# Computed maximum atomic spin moment and maximum shift of a host atom of sodium vacancies

I calculated maximum atomic spin moment and maximum shift of a host atom for 14 sodium vacancies with PBEsol, using the unnamed plane-wave code. The results are collected in the table below.

```
crystal	crystal structure	defect	max. spin moment of an atom (μB)	max. shift of a host atom (Å)
Na2SO4	Fddd	Na vacancy, cell of 41 atoms	0.060	0.35
NaHO	P2_1/m	Na vacancy, cell of 23 atoms	0.061	1.00
ThNa2F6	P-62m	Na vacancy, cell of 26 atoms	0.084	0.55
Na2MoO4	spinel	Na vacancy, cell of 27 atoms	0.089	0.14
Na4SeSO8	F222	Na vacancy (site 2 of 2), cell of 27 atoms	0.109	0.20
Na2H6SeSO10	P1	Na vacancy (site 1 of 2), cell of 39 atoms	0.115	0.29
NaCoO2	R-3m	Na vacancy, cell of 27 atoms	0.119	0.10
Na7Al3O8	P-1	Na vacancy (site 4 of 7), cell of 35 atoms	0.190	0.30
Na6WSnO8	P2	Na vacancy (site 2 of 6), cell of 31 atoms	0.243	0.15
NaTiWO4	–	Na vacancy, sheet, cell of 27 atoms	0.305	0.09
Na2IrO3	C2/m	Na vacancy (site 3 of 3), cell of 35 atoms	0.475	0.11
NaCrS2	R-3m	Na vacancy, cell of 27 atoms	2.628	0.08
NaCrSe2	R-3m	Na vacancy, cell of 27 atoms	2.785	0.08
Na6MnCl8	Fm-3m	Na vacancy, cell of 29 atoms	3.861	0.19
```

On the whole, a larger maximum atomic spin moment goes with a smaller maximum shift of a host atom in this table. This does not hold for the Na vacancy in Na7Al3O8 and the Na vacancy in Na2MoO4. Although the Na vacancy in Na7Al3O8 has the larger maximum atomic spin moment (0.190 μB against 0.089 μB), its maximum shift of a host atom of 0.30 Å is larger than that of the Na vacancy in Na2MoO4, 0.14 Å. I find the largest maximum atomic spin moment for the Na vacancy in Na6MnCl8 (3.861 μB) and the smallest for the Na vacancy in Na2SO4 (0.060 μB). The maximum atomic spin moment hardly separates the Na vacancy in Na2SO4 from the Na vacancy in NaHO (0.060 μB against 0.061 μB). The maximum shift of a host atom, however, does: 0.35 Å for the Na vacancy in Na2SO4, 1.00 Å for the Na vacancy in NaHO. Averaged over the 10 crystals that contain oxygen, the maximum atomic spin moment is 0.177 μB, against 2.340 μB for the remaining ones.